## Shear modulus, formation energy, elastic constant C13 and elastic constant C12 of selected crystals of space group R3m

Using PET-OMat-S within UPET, we calculated the shear modulus, formation energy, elastic constant C13 and elastic constant C12 of 12 crystals of space group R3m. The results are collected in the table.

| crystal | shear modulus (GPa) | formation energy (eV/atom) | C13 (GPa) | C12 (GPa) |
|---|---|---|---|---|
| TaNb3Co8 | 113 | -0.17 | 121.63 | 132.7 |
| Co2PtRuSi8 | 44 | -0.41 | 131.15 | 105.9 |
| ScPb3B3 | 9 | 0.61 | 19.20 | 53.0 |
| HfVSiC | 53 | -0.52 | 125.53 | 105.2 |
| ZnCd7Te4S4 | 14 | -0.50 | 28.77 | 31.3 |
| Co2PdRuSi8 | 43 | -0.35 | 121.81 | 105.3 |
| CdCuS2 | 15 | -0.32 | 48.77 | 48.8 |
| AlB4P4N | 135 | -0.56 | 44.99 | 57.7 |
| Co2NiRuSi8 | 47 | -0.39 | 122.87 | 112.3 |
| CdCuSe2 | 11 | -0.30 | 43.25 | 42.5 |
| V2NiPtSi2 | 57 | -0.40 | 110.16 | 121.1 |
| MgZn4Te2Se3 | 21 | -0.70 | 27.84 | 32.5 |

Of all entries, AlB4P4N shows the highest shear modulus, 135 GPa, whereas the shear modulus of ScPb3B3, 9 GPa, is the lowest. A higher shear modulus is, for the most part, accompanied by a higher elastic constant C12. This tendency is not without exceptions. Although AlB4P4N has the higher shear modulus (135 GPa against 47 GPa for Co2NiRuSi8), its elastic constant C12 of 57.7 GPa is lower than that of Co2NiRuSi8, 112.3 GPa. A comparable exception arises for MgZn4Te2Se3 and ScPb3B3. The higher shear modulus belongs to MgZn4Te2Se3 (21 GPa, compared with 9 GPa for ScPb3B3), but the elastic constant C12 of MgZn4Te2Se3, 32.5 GPa, is lower than that of ScPb3B3, 53.0 GPa. Along Co2NiRuSi8 47 GPa, Co2PdRuSi8 43 GPa, Co2PtRuSi8 44 GPa, the shear modulus changes direction as the varied element moves down the group.